Crystals that contain potassium: formation energy, mean nearest-neighbour distance and Drude plasma energy

Calculations with PBE in VASP 6.6.1 were carried out for 6 crystals that contain potassium, and the resulting formation energy, mean nearest-neighbour distance and Drude plasma energy are tabulated below.

| crystal | structure | formation energy (eV/atom) | mean nearest-neighbour distance (Å) | Drude plasma energy (eV) |
|---|---|---|---|---|
| K3W | Fm-3m | 1.95 | 3.7365 | 1.7 |
| KW3 | Fm-3m | 1.76 | 2.8619 | 5.2 |
| KAg3 | Cu3Au type | 0.27 | 3.2033 | 6.3 |
| KNa3 | Fm-3m | 0.02 | 3.8657 | 4.4 |
| K3Na | Fm-3m | 0.02 | 4.3346 | 3.7 |
| KNi2Se2 | I4/mmm | -0.52 | 2.5898 | 3.1 |

A Drude plasma energy of 6.3 eV is calculated for KAg3, the highest value in the table. The lowest, 1.7 eV, belongs to K3W. The Drude plasma energy and the mean nearest-neighbour distance do not appear to be related in any clear way here.